## Table of effective hole mass, minimum direct gap and effective electron mass for crystals of two elements

The effective hole mass, minimum direct gap and effective electron mass in this table come from mBJ calculations in VASP and cover 13 crystals of two elements. Before these calculations, the structures had been relaxed with PBEsol. Mean atomic masses are not from the calculations but from the formulas.

| crystal | structure | hole mass (mₑ) | minimum direct gap (eV) | mean atomic mass (u) | electron mass (mₑ) |
|---|---|---|---|---|---|
| InP | wurtzite | 0.30 | 1.708 | 73 | 0.13 |
| CdSe | wurtzite | 0.42 | 2.024 | 96 | 0.17 |
| BaTe | rock salt | 0.48 | 2.556 | 132 | 0.43 |
| CdS | wurtzite | 0.58 | 2.742 | 72 | 0.25 |
| ZnSe | wurtzite | 0.45 | 2.915 | 72 | 0.20 |
| BP | wurtzite | 0.39 | 3.587 | 21 | 0.36 |
| ZrO2 | Pca2_1 | 2.18 | 4.947 | 41 | 1.39 |
| ZrO2 | I4_1/amd | 2.56 | 5.129 | 41 | 0.76 |
| RbH | rock salt | 1.55 | 5.472 | 43 | 0.60 |
| SiC | zinc blende | 0.51 | 5.525 | 20 | 0.32 |
| LiI | rock salt | 0.79 | 5.775 | 67 | 0.60 |
| SiO2 | rutile | 1.44 | 6.837 | 20 | 0.45 |
| SiO2 | P4_32_12 | 2.34 | 8.704 | 20 | 0.63 |

- Sorting by effective electron mass puts the crystals roughly, but not exactly, in order of rising effective hole mass.
- One exception is BaTe: its effective electron mass is larger than that of CdS (0.43 mₑ against 0.25 mₑ), yet its effective hole mass is smaller (0.48 mₑ against 0.58 mₑ).
- I also found BP and ZnSe going against it. With 0.36 mₑ against 0.20 mₑ, BP has a larger effective electron mass than ZnSe, while its effective hole mass of 0.39 mₑ is smaller than that of ZnSe, which is 0.45 mₑ.
- Effective hole mass ranges from 0.30 mₑ for InP up to 2.56 mₑ for ZrO2 (I4_1/amd).
- Mean effective hole mass: 2.13 mₑ for the 4 crystals that contain oxygen, 0.61 mₑ for all others.